### Calculated maximum atomic spin moment, distance to the site's neighbours and substitution energy of manganese-doped crystals that contain titanium

The table lists the maximum atomic spin moment, distance to the site's neighbours and substitution energy of 7 manganese-doped crystals that contain titanium, calculated with r2SCAN in VASP.

| crystal | crystal structure | defect | max. spin moment of an atom (μB) | mean distance to neighbours (Å) | substitution energy (eV) |
|---|---|---|---|---|---|
| Ti | fcc | Mn-doped, cell of 27 atoms | 3.7 | 2.91 | 0.0 |
| TiVSi2 | Cmmm | Mn-doped, cell of 32 atoms | 2.9 | 2.65 | 0.4 |
| TiTaC2 | P4/mmm | Mn-doped, cell of 32 atoms | 3.2 | 2.19 | 3.1 |
| TiCrN2 | P4/mmm | Mn-doped, cell of 32 atoms | 3.9 | 2.15 | 0.2 |
| TiTa2MoC2 | P3m1 | Mn-doped, cell of 24 atoms | 3.1 | 2.11 | 1.4 |
| TiH2 | fluorite | Mn-doped, cell of 24 atoms | 3.7 | 1.92 | 1.4 |
| SrTiO3 | cubic perovskite | Mn-doped, cell of 40 atoms | 2.7 | 1.91 | 4.2 |

The distance to the site's neighbours of Mn-doped Ti, 2.91 Å, is the maximum of the set. The minimum, 1.91 Å, belongs to Mn-doped SrTiO3. Crystals with a higher substitution energy tend to have a smaller distance to the site's neighbours. Mn-doped TiTaC2 deviates from this trend: its substitution energy (3.1 eV) exceeds that of Mn-doped TiTa2MoC2 (1.4 eV), yet its distance to the site's neighbours (2.19 Å) is larger than that of Mn-doped TiTa2MoC2 (2.11 Å). Only neutral defects are considered. Atoms added or removed are taken from or returned to the pure elements.